Calculations with r2SCAN, performed in VASP 6.6.1, provide the minimum direct gaps of the 7 crystals of space group Cm that contain oxygen shown below. The calculations start from structures previously relaxed with PBE. The mean atomic mass is not a calculated result but follows directly from the chemical formula.

```
crystal	minimum direct gap (eV)	mean atomic mass (u)
Al3GaO6	4.65	25
ScAlGa2O6	3.39	31
BaSrTi2O6	2.97	42
Zn2CdO3	0.60	49
TaNbO5	3.22	51
La4S5O	2.74	73
Lu4S5O	2.67	88
```

At 4.65 eV, Al3GaO6 has the largest minimum direct gap in the table, and Zn2CdO3, at 0.60 eV, has the smallest. A higher mean atomic mass tends to go with a smaller minimum direct gap, although the relation is not strict. Compared with Zn2CdO3, La4S5O has a higher mean atomic mass (73 u versus 49 u) but a larger minimum direct gap (2.74 eV versus 0.60 eV), contrary to the general pattern.